**Computed extinction coefficient at 589 nm and median optical transition energy across crystals that contain sulfur**

Calculations with r2SCAN+rVV10 in VASP 6.6.1 provided the extinction coefficient at 589 nm and median optical transition energy of 9 crystals that contain sulfur, which are summarized in the table below.

```
crystal   structure  extinction coefficient at 589 nm  median optical transition energy (eV)
SnS            Cmcm                              1.69                                    2.8
ZrS2      CdI2 type                              0.79                                    4.6
PdGeS3         C2/m                              0.39                                    4.7
CdS       rock salt                              0.00                                    5.0
HfS2       P6_3/mmc                              1.02                                    5.5
Ga2TeS2      I4_1md                              0.00                                    5.6
CaAg2S2       P-3m1                              0.23                                    5.7
SnS2         P6_3mc                              0.03                                    5.8
AlGaTeS2       Imm2                              0.00                                    5.9
```

The median optical transition energy and the extinction coefficient at 589 nm tend to move in opposite directions: a higher median optical transition energy usually comes with a lower extinction coefficient at 589 nm. An exception is found in CaAg2S2 and CdS. The median optical transition energy is 5.7 eV for CaAg2S2 and 5.0 eV for CdS, so CaAg2S2 has the higher median optical transition energy, while its extinction coefficient at 589 nm, 0.23, is higher than that of CdS, 0.00.